Calculations with mBJ in VASP supplied the band gaps of the 16 crystals that contain oxygen shown in the table. All structures had been relaxed with r2SCAN prior to the calculations reported here. The mean atomic mass is determined by the formula and is independent of the calculations.

```
crystal     structure  mean atomic mass (u)  band gap (eV)
BaSrPb2O6        Pmma                 73.53           0.52
BaZr2PbO6       Fm-3m                 62.30           4.20
KScHf2O6         Amm2                 53.70           4.68
In4SiO8          C2/m                 47.34           3.10
TaAlO4         Cmc2_1                 45.32           4.43
La4Si3O12        R-3m                 43.78           3.93
Zr3SnO8          C2/m                 43.36           3.85
LaHO2          P2_1/m                 42.98           4.98
SrRu2O6         P-31m                 42.86           0.00
ZrHfTi2O8        C222                 41.12           3.17
Sr2ZrTiO6       Fm-3m                 41.03           3.45
Sr3ZrTi2O9     P4/mmm                 39.59           2.79
Y2Si2O7         Fd-3m                 31.45           6.37
Na2NiO2          Immm                 27.33           2.66
Al2CuO4          Imma                 25.93           2.10
Sc2Si2O7        Fd-3m                 23.46           4.95
```

Across the table, the band gap and the mean atomic mass vary without a recognizable connection.